### The gap between filled and empty levels, defect formation energy and outward shift of the neighbours of point defects in crystals that contain oxygen

Listed below are 6 point defects in crystals that contain oxygen together with their gap between filled and empty levels, defect formation energy and outward shift of the neighbours, as calculated in SIESTA 5.4.2 at the optB88-vdW level.

| crystal | crystal structure | defect | gap between filled and empty levels (eV) | defect formation energy (eV) | mean outward shift of neighbours (Å) |
|---|---|---|---|---|---|
| SiPb6O8 | P6_3mc | Si-on-Pb antisite (site 1 of 2), cell of 30 atoms | 1.34 | -0.86 | -0.23 |
| Au2O | Pn-3m | O vacancy, cell of 23 atoms | 0.66 | 0.33 | -0.34 |
| CaCl2O4 | – | O vacancy, sheet, cell of 27 atoms | 2.31 | 0.28 | -0.60 |
| NbAlO4 | P2_12_12 | O vacancy (next to 1 Al and 2 Nb), cell of 23 atoms | 0.18 | 6.68 | 0.06 |
| Na2CaOF2 | P4/mmm | Na vacancy, cell of 23 atoms | 0.00 | 3.36 | 0.11 |
| Si3SnO8 | Cmmm | Si vacancy (site 1 of 2), cell of 23 atoms | 0.00 | 12.41 | 0.14 |

As a general trend, a crystal with a larger outward shift of the neighbours tends to have a smaller gap between filled and empty levels. Compare the Si-on-Pb antisite in SiPb6O8 with the O vacancy in Au2O. The outward shift of the neighbours is -0.23 Å for the Si-on-Pb antisite in SiPb6O8 and -0.34 Å for the O vacancy in Au2O, so the Si-on-Pb antisite in SiPb6O8 has the larger outward shift of the neighbours, but its gap between filled and empty levels is larger: 1.34 eV against 0.66 eV.